In the following table, 8 point defects in crystals that contain selenium are compared by their distance to the site's neighbours and change in volume per atom, each value calculated with PBE+D3(BJ) in VASP.

```
crystal   crystal structure                                           defect  mean distance to neighbours (Å)  change in volume (%)
VMoSe3S                P3m1  16.7% P, −1% biaxial strain in the (0001) plane                            2.274                 -5.28
NbSe2                 P-6m2                        S-doped, cell of 36 atoms                            2.467                 -0.37
Al4SeS3                P3m1                       As-doped, cell of 32 atoms                            2.484                 -0.57
Mo2TeSe3               Pmm2                                         8.33% As                            2.537                 -1.52
SnSe2             CdI2 type                       Al-doped, cell of 27 atoms                            2.600                 -3.83
SnSeS                    Cm                                         12.5% Bi                            2.782                  1.30
WMoSe4                P-3m1                       Bi-doped, cell of 36 atoms                            2.881                  1.12
TaSe2              P6_3/mmc                        I-doped, cell of 36 atoms                            2.884                  1.77
```

I-doped TaSe2 has the largest change in volume per atom in the table, 1.77 %, and VMoSe3S with 16.7% P the smallest change in volume per atom, -5.28 %. A tendency can be seen for the change in volume per atom to be larger in crystals whose distance to the site's neighbours is larger. For Al-doped SnSe2 and S-doped NbSe2 the tendency does not hold. With 2.600 Å, the distance to the site's neighbours of Al-doped SnSe2 is larger than the 2.467 Å of S-doped NbSe2, yet its change in volume per atom, -3.83 %, is smaller than -0.37 %.